Computed minimum optical phonon frequency and lattice parameter a for crystals of space group P-6 that contain phosphorus

The minimum optical phonon frequency and lattice parameter a reported here for 8 crystals of space group P-6 that contain phosphorus are calculated values. They were obtained with the unnamed code, using PBEsol. Mean atomic masses were obtained from the chemical formulas rather than from the calculations.

| crystal | mean atomic mass (u) | min. optical phonon at Γ (cm⁻¹) | a (Å) |
|---|---|---|---|
| TaVMoP3 | 70.13 | 174 | 5.54 |
| TaNbMoP3 | 77.12 | 170 | 5.65 |
| TaReMoP3 | 92.67 | 133 | 5.61 |
| Ca3Ag3Bi2P | 99.20 | 51 | 7.38 |
| TaNbP2 | 83.95 | 30 | 6.12 |
| Ca3Ag3Sb2P | 79.82 | 63 | 7.25 |
| Ca3Ag3As2P | 69.41 | 81 | 7.04 |
| TaWMoP3 | 92.28 | 147 | 5.62 |

The minimum optical phonon frequency ranges from 30 cm⁻¹ for TaNbP2 to 174 cm⁻¹ for TaVMoP3. The minimum optical phonon frequencies and lattice parameters a in the table are broadly anticorrelated: crystals with a higher minimum optical phonon frequency mostly show a smaller lattice parameter a.

Counter to this tendency, the lattice parameter a of TaNbMoP3 (5.65 Å) is larger than that of TaReMoP3 (5.61 Å), even though the minimum optical phonon frequency of TaNbMoP3 is higher (170 cm⁻¹ vs 133 cm⁻¹). A monotonic decrease of the minimum optical phonon frequency is found down the group in the series Ca3Ag3As2P 81 cm⁻¹, Ca3Ag3Sb2P 63 cm⁻¹, Ca3Ag3Bi2P 51 cm⁻¹.